Maximum gap near the Fermi level and substitution energy of point defects in crystals that contain sulfur

Here we compare 10 point defects in crystals that contain sulfur by their maximum gap near the Fermi level and substitution energy. Every value comes from a PBE+D3(BJ) calculation in GPAW 26.7.0.

| crystal | crystal structure | defect | max. gap near the Fermi level (eV) | substitution energy (eV) |
|---|---|---|---|---|
| HfSeS | P-3m1 | Bi-doped, cell of 36 atoms | 0.202 | 4.1 |
| W2SeS3 | P-6m2 | As-doped, cell of 36 atoms | 0.506 | 2.1 |
| WMoSe2S2 | Pm | Sb-doped, cell of 24 atoms | 0.624 | 1.9 |
| W2Se3S | P3m1 | Br-doped, cell of 24 atoms | 0.618 | 1.9 |
| MoSeS | P-6m2 | Cl-doped, cell of 36 atoms | 0.239 | 0.7 |
| SnSeS | P3m1 | Te-doped, cell of 36 atoms | 0.257 | 0.6 |
| ZrSn2Se5S | P3m1 | In-doped, cell of 36 atoms | 0.347 | 0.5 |
| WSeS | P-6m2 | V-doped, cell of 36 atoms | 0.746 | −0.2 |
| PtSn3Se2S6 | Cm | Cl-doped, cell of 24 atoms | 0.798 | −0.3 |
| SnS2 | CdI2 type | Hf-doped, cell of 27 atoms | 0.944 | −2.8 |

Crystals with a higher substitution energy mostly have a smaller maximum gap near the Fermi level. With a substitution energy of 2.1 eV, As-doped W2SeS3 outranks Cl-doped MoSeS at 0.7 eV. Its maximum gap near the Fermi level, however, comes out larger: 0.506 eV for As-doped W2SeS3 against 0.239 eV for Cl-doped MoSeS. Another exception involves Sb-doped WMoSe2S2 and In-doped ZrSn2Se5S. The substitution energy of Sb-doped WMoSe2S2 is higher, at 1.9 eV compared with 0.5 eV, but its maximum gap near the Fermi level is larger: 0.624 eV versus 0.347 eV. No crystal here has a maximum gap near the Fermi level above that of Hf-doped SnS2, 0.944 eV, and none falls below that of Bi-doped HfSeS, 0.202 eV.

The defect energies apply to neutral defects and count atoms as exchanged with the pure elements.